### Crystals that contain molybdenum: Poisson's ratio, longitudinal speed of sound and transverse speed of sound

Collected below are 12 crystals that contain molybdenum and their Poisson's ratio, longitudinal speed of sound and transverse speed of sound, each value the result of an r2SCAN calculation in GPAW.

```
crystal            Poisson's ratio  longitudinal speed of sound (km/s)  transverse speed of sound (km/s)
MoB3 (R-3m)                 0.1714                                10.0                             6.302
Zn6Mo (Fm-3m)               0.2941                                 4.9                             2.639
AlRu2Mo (Heusler)           0.3420                                 6.3                             3.097
MoB2 (P6_3/mmc)             0.1822                                 9.4                             5.842
MoSi2 (P6_222)              0.2023                                 8.3                             5.082
VMoGe4 (Cmme)               0.1841                                 6.4                             3.987
MoSi2 (I4/mmm)              0.1553                                 8.7                             5.557
NbAl6Mo (Cmmm)              0.2149                                 7.7                             4.619
WMo (Cmmm)                  0.2909                                 5.7                             3.105
VMoSi2Ge2 (Aem2)            0.1824                                 7.4                             4.605
MoB2 (P6/mmm)               0.2686                                 8.5                             4.777
Cd6Mo (Fm-3m)               0.2984                                 3.9                             2.113
```

By and large, the higher the transverse speed of sound, the higher the longitudinal speed of sound. Not every pair fits. With a transverse speed of sound of 5.082 km/s, MoSi2 (P6_222) is ahead of MoB2 (P6/mmm) at 4.777 km/s, but its longitudinal speed of sound of 8.3 km/s is lower than the 8.5 km/s of MoB2 (P6/mmm). Looking at longitudinal speed of sound alone, MoB3 leads with 10.0 km/s, and Cd6Mo trails with 3.9 km/s.